# Calculated density, shortest interatomic distance and volume per atom of crystals of two elements

For 14 crystals of two elements, the density, shortest interatomic distance and volume per atom were calculated with PBEsol using the unnamed code, and the values are given below. It should be kept in mind that the mean atomic mass is given by the formula alone.

| crystal | density (g/cm³) | mean atomic mass (u) | shortest distance (Å) | volume per atom (Å³) |
|---|---|---|---|---|
| La5Si3 (P6_3/mcm) | 5.7 | 97 | 3.044 | 28.50 |
| BaO (CsCl type) | 7.2 | 77 | 2.837 | 17.57 |
| CdTe (zinc blende) | 5.8 | 120 | 2.810 | 34.16 |
| SnAu (NiAs type) | 11.6 | 158 | 2.776 | 22.57 |
| NbP (CsCl type) | 7.0 | 62 | 2.667 | 14.60 |
| Ti5Si3 (P6_3/mcm) | 4.5 | 40 | 2.534 | 15.04 |
| LiCl (rock salt) | 2.2 | 21 | 2.532 | 16.23 |
| Cr2As (P4/nmm) | 7.8 | 60 | 2.402 | 12.70 |
| VS (zinc blende) | 3.8 | 42 | 2.283 | 18.32 |
| Co2P (Pnma) | 8.1 | 50 | 2.125 | 10.22 |
| BeS (zinc blende) | 2.4 | 21 | 2.095 | 14.15 |
| IrO2 (rutile) | 11.8 | 75 | 1.953 | 10.52 |
| TiO2 (Pbcn) | 4.4 | 27 | 1.867 | 10.14 |
| NbB2 (P6/mmm) | 7.0 | 38 | 1.788 | 9.10 |

The density ranges from 2.2 g/cm³ for LiCl to 11.8 g/cm³ for IrO2. A tendency is seen for the density to rise with the mean atomic mass: a higher mean atomic mass mostly goes with a higher density. An exception is found in La5Si3 and Co2P: the mean atomic mass of La5Si3 is higher (97 u against 50 u), yet its density is lower (5.7 g/cm³ against 8.1 g/cm³). Heavier atoms are found in La5Si3 than in Co2P, yet La5Si3 is the less dense. Density equals the mean atomic mass divided by the volume per atom, and the volume per atom of La5Si3, 28.50 Å³, is sufficiently larger than that of Co2P, 10.22 Å³, to explain this.